## Maximum shift of a host atom and defect formation energy of point defects in crystals that contain aluminium

The table lists the maximum shift of a host atom and defect formation energy of 11 point defects in crystals that contain aluminium, calculated with PET-OMat-S in UPET.

<table>
<tr><th>crystal</th><th>crystal structure</th><th>defect</th><th>max. shift of a host atom (Å)</th><th>defect formation energy (eV)</th></tr>
<tr><td>Al2GaInN4</td><td>P-42m</td><td>Ga-on-In antisite, cell of 32 atoms</td><td>0.145</td><td>−1.4</td></tr>
<tr><td>MgAl3B8</td><td>Pmmm</td><td>Mg-on-Al antisite (site 2 of 2), cell of 48 atoms</td><td>0.033</td><td>−0.4</td></tr>
<tr><td>AlGa3P2N2</td><td>Cm</td><td>H interstitial, cell of 33 atoms</td><td>0.803</td><td>0.1</td></tr>
<tr><td>TaAlCu2</td><td>P4/mmm</td><td>Al-on-Cu antisite, cell of 32 atoms</td><td>0.088</td><td>0.2</td></tr>
<tr><td>AlGaAsN</td><td>P3m1</td><td>Ga vacancy (4-fold site), cell of 31 atoms</td><td>0.395</td><td>0.4</td></tr>
<tr><td>AlAg</td><td>P3m1</td><td>Ag vacancy (site 1 of 4), cell of 31 atoms</td><td>0.047</td><td>0.8</td></tr>
<tr><td>AlGaTe2</td><td>–</td><td>Ga-on-Te antisite (next to 3 Ga), sheet, cell of 36 atoms</td><td>0.221</td><td>2.1</td></tr>
<tr><td>La2MgZn3Al4</td><td>P-4m2</td><td>Mg-on-La antisite, cell of 30 atoms</td><td>0.074</td><td>2.5</td></tr>
<tr><td>AlInAsP</td><td>Pmm2</td><td>Al-on-As antisite, cell of 32 atoms</td><td>0.291</td><td>2.7</td></tr>
<tr><td>ScAlN2</td><td>P4/mmm</td><td>N vacancy (next to 2 Al and 4 Sc), cell of 31 atoms</td><td>0.079</td><td>3.5</td></tr>
<tr><td>Al2In3As3P2</td><td>R3m</td><td>Al vacancy (site 2 of 2), cell of 29 atoms</td><td>0.313</td><td>3.9</td></tr>
</table>

With 3.9 eV, the Al vacancy in Al2In3As3P2 has the highest defect formation energy in the table, while the Ga-on-In antisite in Al2GaInN4 has the lowest, −1.4 eV. Comparing the maximum shift of a host atom with the defect formation energy for these crystals gives no clear relation.